Using Quantum ESPRESSO 7.5 at the LDA level, I obtained the band gaps of 18 crystals of space group P-3m1 that contain oxygen, as listed below. The geometries come from a prior relaxation with PBEsol. Unlike the other columns, the mean atomic mass comes from the formula and not from any calculation.

| crystal | mean atomic mass (u) | band gap (eV) |
|---|---|---|
| Li2FeO2 | 20 | 0.000 |
| Li4ZnFeO4 | 21 | 0.000 |
| Y2O3 | 45 | 4.104 |
| CaCdO2 | 46 | 1.123 |
| W2MoO9 | 51 | 0.281 |
| Ba3CaRu2O9 | 53 | 0.000 |
| Ba3SrNb2O9 | 55 | 2.976 |
| Hf2TiO6 | 56 | 1.816 |
| LaIn2SbO6 | 59 | 0.826 |
| Sr3Hf2SnO9 | 59 | 4.228 |
| Cs2SiSnO4 | 60 | 0.000 |
| Ba3Nb2PbO9 | 63 | 2.135 |
| Ba3Ru2PbO9 | 64 | 0.000 |
| Sr3Hf2PbO9 | 65 | 3.140 |
| Ba3SrTa2O9 | 67 | 3.367 |
| Ba3Ta2SnO9 | 69 | 1.482 |
| Cs2SiPbO4 | 71 | 0.000 |
| Ba3Ta2PbO9 | 75 | 2.473 |

Averaged over the 4 crystals that contain strontium, the band gap is 3.428 eV. The remaining crystals average 1.017 eV. Knowing the band gap of a crystal in this table tells me little about its mean atomic mass.